We calculated the density and lattice parameter a of 6 crystals of space group P31m that contain nitrogen with LDA in VASP 6.6.1. The table reports the results.

```
crystal,density (g/cm³),a (Å)
Al6AsP2N3,3.147,5.99
Al5BN6,3.374,5.21
AlB5N6,3.553,4.56
B6AsP2N3,3.818,5.01
Ga6AsP2N3,5.341,6.05
GaIn5N6,7.017,5.97
```

Within this set, knowing the lattice parameter a of a crystal says little about its density. Al6AsP2N3 and GaIn5N6 have nearly the same lattice parameter a, 5.99 Å and 5.97 Å. Their densities differ clearly, at 3.147 g/cm³ and 7.017 g/cm³. For the 3 crystals that contain boron, the mean lattice parameter a is 4.93 Å. It is 6.00 Å for all other crystals. LDA tends to underestimate volumes slightly. It therefore tends to overestimate densities slightly.